# Gap between filled and empty levels and maximum atomic spin moment of point defects in crystals that contain aluminium

For 7 point defects in crystals that contain aluminium, the gap between filled and empty levels and maximum atomic spin moment were calculated with PBE+D4 in CP2K 2026.2. The results are listed in the table below. All calculations used structures previously relaxed with PBE.

| crystal | crystal structure | defect | gap between filled and empty levels (eV) | max. spin moment of an atom (μB) |
|---|---|---|---|---|
| MgAl2O4 | R3m | N-doped, cell of 28 atoms | 0.000 | 0.8 |
| Al2GaInN4 | P222_1 | Al vacancy (site 2 of 2), cell of 31 atoms | 0.050 | 0.8 |
| AlGa5N6 | Cm | Ga vacancy (site 4 of 5), cell of 35 atoms | 0.166 | 0.7 |
| Al3GaO6 | R3 | Ga vacancy, cell of 39 atoms | 0.000 | 0.6 |
| Al2AsP | R3m | Al vacancy (next to 4 P), cell of 31 atoms | 0.018 | 0.5 |
| AlGaS3 | C2/m | S-on-Al antisite, cell of 30 atoms | 0.206 | 0.4 |
| AlCuO2 | P6_3/mmc | F interstitial, cell of 33 atoms | 0.000 | 0.2 |

Here the gap between filled and empty levels and the maximum atomic spin moment do not vary together in any recognizable way. Among the 3 crystals that contain oxygen, the gap between filled and empty levels averages 0.000 eV, and among the others it averages 0.110 eV.